### Films that contain calcium and their band gap and mean nearest-neighbour distance

The table lists the band gap and mean nearest-neighbour distance of 10 films that contain calcium, calculated with LDA in CP2K.

```
crystal          crystal structure                    film  band gap (eV)  mean nearest-neighbour distance (Å)
CaF2(111)                        –   9 Å, F at the surface           6.78                                2.306
CaSO4(100)                    Cmcm                  10.5 Å           5.66                                1.621
CaCl2(111)                fluorite                   7.6 Å           5.05                                2.832
Ca3Br2F4(111)                    –  9 Å, Br at the surface           4.30                                2.424
Ca2IN(11-20)                  R-3m                   3.8 Å           1.44                                2.447
CaGeBP(100)                 P4/nmm                   4.0 Å           0.00                                2.123
CaBi2(001)                       –  9 Å, Ca at the surface           0.00                                3.085
CaZnBiF(100)                P4/nmm                   6.3 Å           0.00                                2.433
CaLaZr2Si4(010)                  –  8 Å, La at the surface           0.00                                2.624
CaCo2P2(100)                I4/mmm                   7.6 Å           0.00                                2.248
```

The mean nearest-neighbour distance ranges from 1.621 Å for CaSO4(100) to 3.085 Å for CaBi2(001). A comparison of the mean nearest-neighbour distance and band gap columns reveals no consistent trend. A similar mean nearest-neighbour distance does not imply a similar band gap: Ca3Br2F4(111) and Ca2IN(11-20) agree closely in mean nearest-neighbour distance (2.424 Å and 2.447 Å), yet their band gaps are 4.30 eV and 1.44 eV.